## The calculated density of states near the Fermi level, density and Fermi velocity of a set of crystals that contain bismuth

Using r2SCAN+SOC in the unnamed code, we calculated the density of states near the Fermi level, density and Fermi velocity of 6 crystals that contain bismuth, and the results are collected in the table below. The mean atomic mass is given by the formula of each crystal, not by the calculations.

```
crystal           DOS within 0.2 eV of the Fermi level (states/eV per atom)  mean atomic mass (u)  density (g/cm³)  mean Fermi velocity (×10⁵ m/s)
InBiS2 (P-6m2)                                                         0.19                 96.98              5.6                             4.0
Li2HgBi (F-43m)                                                        0.65                105.86              7.7                             4.2
NaBi (P4/mmm)                                                          0.32                115.98              6.7                             9.6
NiBi (NiAs type)                                                       0.66                133.84             11.5                             5.3
AgPtBi2 (P-3m1)                                                        0.40                180.23             12.2                             6.1
PbBi (P4/mmm)                                                          0.50                208.09             10.8                            10.1
```

On the whole, crystals with a higher mean atomic mass also have a higher density, though the rule is not strict. The trend is not without exceptions. The mean atomic mass of NaBi is higher than that of Li2HgBi, 115.98 u compared with 105.86 u, but the density of NaBi is lower: 6.7 g/cm³ against 7.7 g/cm³. Heavier atoms do not guarantee a denser crystal. NaBi has them, yet its volume per atom, 28.693 Å³, is enough larger than that of Li2HgBi, 22.856 Å³, to leave it the less dense of the two. For density, AgPtBi2 sits at the upper end of the table with 12.2 g/cm³ and InBiS2 at the lower end with 5.6 g/cm³.